A table of formation energy and density of states near the Fermi level for crystals that contain molybdenum

The table lists the formation energy and density of states near the Fermi level of 11 crystals that contain molybdenum. All values were calculated with LDA in GPAW 26.7.0.

| crystal | structure | formation energy (eV/atom) | DOS within 0.2 eV of the Fermi level (states/eV per atom) |
|---|---|---|---|
| TiMoSi2 | Pmmm | −0.42 | 0.5 |
| ZrRu2MoN2 | P4mm | −0.03 | 0.8 |
| MoSnO4 | Cmmm | −2.01 | 0.5 |
| HfMoN2 | P-3m1 | −1.25 | 0.3 |
| AlCo6Mo | P4/mmm | −0.21 | 1.2 |
| NiMo2 | fluorite | 0.67 | 1.2 |
| TiMoSi4 | F222 | −0.60 | 0.4 |
| AgMo3 | P2/m | 0.37 | 0.7 |
| WMoN2 | P3m1 | −0.75 | 0.3 |
| W2MoN3 | P-6m2 | −0.62 | 0.5 |
| ReMoTe4 | P-6m2 | −0.06 | 0.6 |

A trend links the two properties. When the density of states near the Fermi level is higher, the formation energy is usually higher as well. AlCo6Mo and AgMo3 go against this trend. The density of states near the Fermi level of AlCo6Mo is higher (1.2 states/eV per atom against 0.7 states/eV per atom). Yet its formation energy is lower: −0.21 eV/atom against 0.37 eV/atom.